Computed outward shift of the neighbours and maximum shift of a host atom of point defects in crystals that contain strontium

Here are 14 point defects in crystals that contain strontium with their outward shift of the neighbours and maximum shift of a host atom. None of these numbers were measured. They come from MACE-MPA-0 calculations run in MACE 0.3.16.

```
crystal	crystal structure	defect	mean outward shift of neighbours (Å)	max. shift of a host atom (Å)
SrGa2H2	P-3m1	Ga vacancy, cell of 39 atoms	0.33	0.328
SrMn2O4	I4_1/a	Sr vacancy, cell of 27 atoms	0.18	0.357
Sr2NiTeO6	I4/m	Sr vacancy, cell of 29 atoms	0.13	0.281
Sr2TiO4	Immm	O vacancy (site 3 of 3), −0.75% biaxial strain in the (100) plane, cell of 34 atoms	0.12	0.218
Ba2SrHf3O9	Cmmm	Ba vacancy, cell of 29 atoms	0.12	0.209
Sr2H2BrCl	P4mm	H vacancy, cell of 23 atoms	0.10	0.101
Ba2SrTi3O9	Amm2	Ba vacancy, cell of 29 atoms	0.06	0.102
BaSr3	Fm-3m	Ba-on-Sr antisite (next to 4 Ba and 4 Sr), cell of 32 atoms	0.03	0.028
SrCu5	P6/mmm	Cu vacancy (6-fold site), +3% biaxial strain in the (0001) plane, cell of 35 atoms	0.00	0.106
BaSrH4	P4/mmm	H vacancy, cell of 23 atoms	-0.03	0.227
SrNi2Ge	P6_3/mmc	Ni-on-Ge antisite, cell of 32 atoms	-0.03	0.044
Sr2HfSnO6	C2/m	O vacancy (3-fold site), cell of 29 atoms	-0.08	0.376
Cs2SrV4O12	P4/mmm	V vacancy, cell of 37 atoms	-0.15	0.771
Ba2SrWO6	R-3	W-on-Ba antisite, cell of 30 atoms	-0.22	0.667
```

The outward shift of the neighbours ranges from -0.22 Å for the W-on-Ba antisite in Ba2SrWO6 up to 0.33 Å for the Ga vacancy in SrGa2H2. The outward shift of the neighbours and the maximum shift of a host atom show no clear link in this table.